Density and band gap of crystals that contain lithium

The table lists the density and band gap of 15 crystals that contain lithium, calculated with PBE+D3 in Quantum ESPRESSO. The mean atomic mass is obtained from the formula alone and is not an outcome of the calculations. With PBE+D3, calculated band gaps usually come out smaller than measured values.

\begin{tabular}{lrrr}
\hline
crystal & mean atomic mass (u) & density (g/cm³) & band gap (eV) \\
\hline
LiF (rock salt) & 13 & 2.705 & 9.35 \\
BaLiF3 (cubic perovskite) & 40 & 5.155 & 6.68 \\
LiCl (rock salt) & 21 & 2.143 & 6.48 \\
LiCl (wurtzite) & 21 & 1.762 & 6.10 \\
Li2O (antifluorite) & 10 & 2.119 & 5.10 \\
LiBr (rock salt) & 43 & 3.592 & 5.09 \\
LiI (rock salt) & 67 & 4.252 & 4.36 \\
BaLiCl3 (cubic perovskite) & 50 & 3.598 & 4.32 \\
Li2Se (antifluorite) & 31 & 3.030 & 2.92 \\
Li2O (Pn-3m) & 10 & 1.434 & 2.86 \\
BaLiH3 (cubic perovskite) & 29 & 3.919 & 2.36 \\
LiSbO2 (P3m1) & 40 & 4.390 & 1.43 \\
LiAl (WC type) & 17 & 1.838 & 0.00 \\
LiS (P-62m) & 20 & 2.005 & 0.00 \\
LiAl3 (Cu3Au type) & 22 & 2.311 & 0.00 \\
\hline
\end{tabular}

Sorted by band gap, the crystals show no systematic order in density. The members of the series LiF 9.35 eV, LiCl (rock salt) 6.48 eV, LiBr 5.09 eV, LiI 4.36 eV differ in a single element, taken from successive periods of one group. The band gap drops from each member to the next.